Net spin moments per atom for crystals that contain manganese

Listed: 12 crystals that contain manganese, with their net spin moments per atom from WC calculations in FLEUR. Structures: relaxed with PBE before these calculations. The mean atomic mass follows directly from the formula and was not calculated.

| crystal | structure | mean atomic mass (u) | net moment per atom (μB) |
|---|---|---|---|
| MnSnBi | Fmmm | 127.54 | 1.018 |
| MnCoNi3Pt3 | P-4m2 | 109.40 | 1.124 |
| MnHgSe2 | R3m | 103.37 | 1.247 |
| Mn2Ni9Pt | P4/mmm | 69.43 | 1.007 |
| MnSe | R-3m | 66.95 | 0.000 |
| MnHgO3 | cubic perovskite | 60.70 | 0.592 |
| MnGaNi2 | Heusler | 60.51 | 1.024 |
| MnNi4Cu3 | I4/mmm | 60.04 | 0.580 |
| MnNi2 | I4/mmm | 57.44 | 1.444 |
| Mn3Co2Ni | P4/mmm | 56.90 | 2.128 |
| Mn2Ni | I4/mmm | 56.19 | 0.751 |
| MgMnO2 | R-3m | 27.81 | 1.250 |

- The largest net spin moment per atom belongs to Mn3Co2Ni, at 2.128 μB. The smallest belongs to MnSe, at 0.000 μB.
- In this table, net spin moment per atom and mean atomic mass show no clear relation.
- Though MnSnBi and Mn2Ni9Pt differ little in net spin moment per atom (1.018 μB against 1.007 μB), their mean atomic masses differ clearly (127.54 u against 69.43 u).